# Table of density of states near the Fermi level and mean nearest-neighbour distance for crystals of two elements

We calculated the density of states near the Fermi level and mean nearest-neighbour distance of 16 crystals of two elements with PBEsol in Quantum ESPRESSO. The table reports the results. No calculation enters the mean atomic mass. It is derived from the formula of each crystal.

| crystal | structure | mean atomic mass (u) | DOS within 0.2 eV of the Fermi level (states/eV per atom) | mean nearest-neighbour distance (Å) |
|---|---|---|---|---|
| CaAl2 | cubic Laves | 31 | 0.5 | 2.97 |
| TiAl2 | Cmcm | 34 | 0.7 | 2.72 |
| HfBe5 | P6/mmm | 37 | 0.2 | 2.22 |
| Li3Au | Fm-3m | 54 | 0.3 | 2.69 |
| MoN | WC type | 55 | 0.5 | 2.16 |
| LiCd | R-3m | 60 | 0.4 | 2.96 |
| VZn3 | Cu3Au type | 62 | 0.5 | 2.66 |
| AlRu | P2_13 | 64 | 0.8 | 2.45 |
| VAs2 | P6_222 | 67 | 0.8 | 2.71 |
| Fe3Pd | Cu3Au type | 68 | 1.1 | 2.60 |
| Zr3Al | Cu3Au type | 75 | 0.7 | 3.06 |
| Ru3Si | Fm-3m | 83 | 1.3 | 2.58 |
| NbMo5 | Cmmm | 95 | 0.5 | 2.70 |
| Cu3Pt | Pmmm | 96 | 0.4 | 2.53 |
| LaTe | rock salt | 133 | 0.6 | 3.19 |
| Au3As | Cu3Au type | 166 | 0.3 | 2.91 |

Among these crystals, LaTe reaches the largest mean nearest-neighbour distance. The crystal with the smallest mean nearest-neighbour distance is MoN. No clear trend links the mean nearest-neighbour distance to the mean atomic mass here.